### Crystals with the rock-salt structure: lattice parameter a and formation energy

This data set holds 10 crystals with the rock-salt structure with their lattice parameter a and formation energy, all calculated with PET-OMAD-S using UPET 0.3.1.

<table>
<tr><th>crystal</th><th>a (Å)</th><th>formation energy (eV/atom)</th></tr>
<tr><td>NaBr</td><td>5.9339</td><td>-1.66</td></tr>
<tr><td>BP</td><td>4.2815</td><td>0.49</td></tr>
<tr><td>TiN</td><td>4.2028</td><td>-1.97</td></tr>
<tr><td>VC</td><td>4.1165</td><td>-0.54</td></tr>
<tr><td>InTe</td><td>6.1471</td><td>-0.30</td></tr>
<tr><td>LaTe</td><td>6.3898</td><td>-1.42</td></tr>
<tr><td>CdTe</td><td>5.9939</td><td>-0.26</td></tr>
<tr><td>HfB</td><td>4.7939</td><td>-0.43</td></tr>
<tr><td>AlAs</td><td>5.2424</td><td>-0.23</td></tr>
<tr><td>AgSe</td><td>5.3870</td><td>-0.02</td></tr>
</table>

Knowing the lattice parameter a of a crystal here gave no clear indication of its formation energy. The formation energy was highest for BP and lowest for TiN, with values of 0.49 eV/atom and -1.97 eV/atom.